**The calculated formation energy, longitudinal speed of sound, bulk modulus and transverse speed of sound of a set of crystals that contain zinc**

What follows is a set of 12 crystals that contain zinc, with the formation energy, longitudinal speed of sound, bulk modulus and transverse speed of sound of each worked out by calculation with LDA in SIESTA. Calculations of this kind cannot tell us whether all of these crystals can actually be made, and some of them exist only on paper.

| crystal | formation energy (eV/atom) | longitudinal speed of sound (km/s) | bulk modulus (GPa) | transverse speed of sound (km/s) |
|---|---|---|---|---|
| Zn2SiSnP4 (I-4) | -0.2223 | 6.1 | 89 | 3.423 |
| ZnCdRh4O8 (F-43m) | -1.3075 | 6.1 | 216 | 2.490 |
| ZnCd2F6 (P-3m1) | -2.5038 | 5.2 | 134 | 2.128 |
| Zn2GeSnAs4 (I-4) | -0.0773 | 4.6 | 66 | 2.543 |
| ZnSnAs2 (P-4m2) | -0.0891 | 4.4 | 65 | 2.401 |
| ZnTlF3 (cubic perovskite) | -2.3837 | 4.3 | 99 | 2.139 |
| ZnSnAs2 (R3m) | -0.0577 | 4.2 | 60 | 2.234 |
| Zn2TeSe (R3m) | -0.3689 | 4.1 | 61 | 2.083 |
| ZnHgS2 (P6_3mc) | -0.5120 | 4.0 | 70 | 1.855 |
| ZnCd3Te2S2 (Cmm2) | -0.4719 | 3.9 | 64 | 1.675 |
| Zn2PI (P3m1) | -0.3079 | 3.6 | 43 | 1.865 |
| ZnCdHgSe3 (P3m1) | -0.3896 | 3.6 | 67 | 1.426 |

ZnSnAs2 (R3m) has the highest formation energy in the table, -0.0577 eV/atom, and ZnCd2F6 the lowest formation energy, -2.5038 eV/atom. On the whole, crystals with a higher bulk modulus have a lower formation energy, though the rule is not strict. The comparison of Zn2SiSnP4 with ZnCd3Te2S2 goes against the trend. With 89 GPa to 64 GPa, Zn2SiSnP4 has the higher bulk modulus, but with -0.2223 eV/atom to -0.4719 eV/atom, its formation energy is the higher of the two. Averaged over the 4 crystals that contain tin, the formation energy is -0.1116 eV/atom. For the others, it is -1.0307 eV/atom.